In this section we look at 13 crystals of space group Immm, whose volume per atom and lattice parameter b were calculated with EAM in LAMMPS and are given in the table below. The mean atomic mass listed in the table follows from the formula of each crystal and does not depend on the calculations.

| crystal | volume per atom (Å³) | b (Å) | mean atomic mass (u) |
|---|---|---|---|
| Au4Pt | 16.595 | 3.94 | 196.59 |
| AgAu4 | 16.873 | 4.09 | 179.15 |
| PdPt2 | 14.833 | 3.91 | 165.53 |
| W3Mo | 15.885 | 4.48 | 161.87 |
| Au2Pd3 | 15.610 | 3.96 | 142.64 |
| TaMo3 | 16.114 | 4.50 | 117.20 |
| Ag2Pd | 16.097 | 4.01 | 107.39 |
| AlMo3 | 16.123 | 4.55 | 78.71 |
| FeCo5NiPt | 11.336 | 5.04 | 75.54 |
| FeCoNi5Pt | 11.118 | 5.01 | 75.42 |
| Co2Pd | 12.579 | 3.62 | 74.76 |
| Co4Pd | 12.046 | 3.56 | 68.43 |
| Al2Cu | 15.254 | 3.97 | 39.17 |

In most cases, a crystal with a larger volume per atom also has a higher mean atomic mass, though this should be read as a tendency rather than a strict rule. The tendency does not hold for AlMo3 and PdPt2. With a larger volume per atom (16.123 Å³ against 14.833 Å³), AlMo3 still has a lower mean atomic mass (78.71 u against 165.53 u).

In the table, AgAu4 has the largest volume per atom and FeCoNi5Pt the smallest, with values of 16.873 Å³ and 11.118 Å³ respectively. For the 4 crystals that contain cobalt, the mean volume per atom is 11.770 Å³, and for all the others it is 15.932 Å³.